### The Debye temperature, longitudinal speed of sound and elastic constant C33 of crystals that contain hafnium

Below are 12 crystals that contain hafnium with their Debye temperature, longitudinal speed of sound and elastic constant C33, each calculated with SevenNet-0 using SevenNet 0.13.0.

| crystal | structure | elastic Debye temperature (K) | longitudinal speed of sound (km/s) | C33 (GPa) |
|---|---|---|---|---|
| HfSiO4 | I4_1/amd | 569.44 | 7.099 | 451 |
| HfZn2SiO6 | R3 | 561.07 | 7.053 | 290 |
| Zr2HfCN2 | P-3m1 | 505.49 | 6.621 | 384 |
| Zr2HfN3 | P-3m1 | 473.79 | 6.569 | 364 |
| Hf2TiC3 | P-3m1 | 541.62 | 6.521 | 383 |
| Zr3Hf2N5 | I4/mmm | 465.49 | 6.455 | 472 |
| Sr2HfNbO6 | P4/mmm | 461.50 | 6.309 | 305 |
| BaHf2SnO6 | P4/mmm | 434.20 | 5.873 | 314 |
| HfTaO4 | P4/mmm | 424.80 | 5.814 | 459 |
| ZrHfAsC | P4/mmm | 396.82 | 5.346 | 346 |
| HfTaO4 | P-4m2 | 339.83 | 4.850 | 253 |
| HfPtBi | I4mm | 149.07 | 2.959 | 90 |

Of all the crystals listed, HfSiO4 has the highest Debye temperature (569.44 K) and HfPtBi the lowest (149.07 K). As a rule, the longitudinal speed of sound is higher where the Debye temperature is higher, with some exceptions. The trend does not hold for Hf2TiC3 and Zr2HfCN2. With 541.62 K against 505.49 K, Hf2TiC3 has the higher Debye temperature, and still its longitudinal speed of sound, at 6.521 km/s, is lower than that of Zr2HfCN2, at 6.621 km/s.